Below are the minimum direct gap and effective electron mass of 7 crystals of two elements. These were computed, not measured. We used PBEsol as run in CP2K 2026.2. Before these calculations, the structures were relaxed with r2SCAN. We did not calculate the mean atomic mass. We read it off the chemical formula.

\begin{tabular}{lrrr}
\hline
crystal & minimum direct gap (eV) & electron mass (mₑ) & mean atomic mass (u) \\
\hline
Al2O3 (Pbcn) & 5.53 & 0.361 & 20.39 \\
SiO2 (P6\_3/mmc) & 5.46 & 0.604 & 20.03 \\
Y2O3 (P-3m1) & 4.38 & 0.754 & 45.16 \\
Sc2O3 (P-3m1) & 3.85 & 0.904 & 27.58 \\
La2O3 (P-3m1) & 3.84 & 0.911 & 65.16 \\
Y2O3 (Pbcn) & 4.23 & 1.127 & 45.16 \\
Sc2O3 (Pbcn) & 3.58 & 1.380 & 27.58 \\
\hline
\end{tabular}

Of all the crystals, Al2O3 reached the largest minimum direct gap: 5.53 eV. Sc2O3 (Pbcn) had the smallest minimum direct gap: 3.58 eV. We saw a tendency in the table. Where the effective electron mass was larger, the minimum direct gap was mostly smaller. Y2O3 (Pbcn) went against this. Its effective electron mass was larger than that of Sc2O3 (P-3m1) (1.127 mₑ against 0.904 mₑ). Yet its minimum direct gap was larger: 4.23 eV against 3.85 eV. We followed one group downward: Sc2O3 (P-3m1) 3.85 eV, Y2O3 (P-3m1) 4.38 eV, La2O3 3.84 eV. The minimum direct gap changed direction along the way.